Calculations with the unnamed plane-wave code at the rVV10 level furnish the formation energy, mean nearest-neighbour distance and density of the 14 crystals that contain tellurium collected in the following table.

```
crystal	structure	formation energy (eV/atom)	mean nearest-neighbour distance (Å)	density (g/cm³)
ReTe2	Pa-3	0.31	2.74	9.99
W2MoTe6	P3m1	-0.04	2.77	8.48
TlSbTeSe	Pmm2	-0.14	3.09	7.12
BiSbTe3	P2/m	-0.17	3.11	6.73
Pt2Mo2Te7Se	Pm	-0.19	2.71	8.04
Bi3SbTe6	Pm	-0.20	3.12	7.05
TiPdTe4	P2/m	-0.40	2.78	6.63
HfMoTe4	Pm	-0.41	2.84	7.50
TaWTeSe3	P3m1	-0.46	2.64	8.64
ZrTe2	Pa-3	-0.58	2.96	6.13
VTeS	P3m1	-0.60	2.53	5.25
Mo4Te3S5	Cm	-0.65	2.51	5.94
ScInTe3	Cmc2_1	-0.71	2.86	5.32
ThTe2I2	C2/m	-1.19	3.03	6.10
```

Of the crystals in the table, ReTe2 has the highest formation energy, at 0.31 eV/atom, and ThTe2I2 the lowest, at −1.19 eV/atom. The formation energy and the density broadly rise together: where the one is higher, the other is usually higher as well. Compare BiSbTe3 with TaWTeSe3. With −0.17 eV/atom against −0.46 eV/atom, BiSbTe3 has a higher formation energy, yet its density of 6.73 g/cm³ is lower than the 8.64 g/cm³ of TaWTeSe3. The tendency is also broken by VTeS and ThTe2I2. Of the two, VTeS has the higher formation energy, −0.60 eV/atom as against −1.19 eV/atom, while its density (5.25 g/cm³) is nonetheless lower than that of ThTe2I2 (6.10 g/cm³).